Crystals that contain lutetium: band gap and effective hole mass

Values of band gap and effective hole mass for 13 crystals that contain lutetium are given below. They were calculated with VASP at the PBEsol level.

```json
[
  {"crystal": "Lu2CdSiO6", "structure": "R-3", "band gap (eV)": 3.1, "hole mass (mₑ)": 2.0},
  {"crystal": "LuAgS2", "structure": "I4_1/amd", "band gap (eV)": 0.6, "hole mass (mₑ)": 0.4},
  {"crystal": "Lu2TaNbO8", "structure": "C2", "band gap (eV)": 3.6, "hole mass (mₑ)": 1.8},
  {"crystal": "LuPO4", "structure": "P6_222", "band gap (eV)": 5.3, "hole mass (mₑ)": 4.4},
  {"crystal": "LuMgAlO4", "structure": "I4mm", "band gap (eV)": 1.5, "hole mass (mₑ)": 1.1},
  {"crystal": "KLuZnH6", "structure": "P3m1", "band gap (eV)": 0.9, "hole mass (mₑ)": 0.4},
  {"crystal": "RbLuTe2", "structure": "I4/mcm", "band gap (eV)": 1.6, "hole mass (mₑ)": 0.9},
  {"crystal": "Lu3AsSe3", "structure": "R3m", "band gap (eV)": 0.5, "hole mass (mₑ)": 0.4},
  {"crystal": "KCaLuH6", "structure": "P-6m2", "band gap (eV)": 1.8, "hole mass (mₑ)": 0.8},
  {"crystal": "Cs3La2LuS6", "structure": "C2/m", "band gap (eV)": 2.2, "hole mass (mₑ)": 0.7},
  {"crystal": "Lu4ScAl2GaO12", "structure": "R3", "band gap (eV)": 3.8, "hole mass (mₑ)": 1.8},
  {"crystal": "LuScTa2O8", "structure": "I-4m2", "band gap (eV)": 4.0, "hole mass (mₑ)": 1.5},
  {"crystal": "CsLuCdTe3", "structure": "Cmcm", "band gap (eV)": 1.3, "hole mass (mₑ)": 0.3}
]
```

LuPO4 has the largest effective hole mass in the table, at 4.4 mₑ. CsLuCdTe3 has the smallest, at 0.3 mₑ. Crystals with a larger effective hole mass mostly have a larger band gap as well. An exception: Lu2CdSiO6 has a larger effective hole mass than LuScTa2O8 (2.0 mₑ against 1.5 mₑ), yet its band gap of 3.1 eV is smaller than the 4.0 eV of LuScTa2O8. Averaged over the 6 crystals that contain oxygen, the effective hole mass is 2.1 mₑ. Over the remaining crystals it is 0.6 mₑ.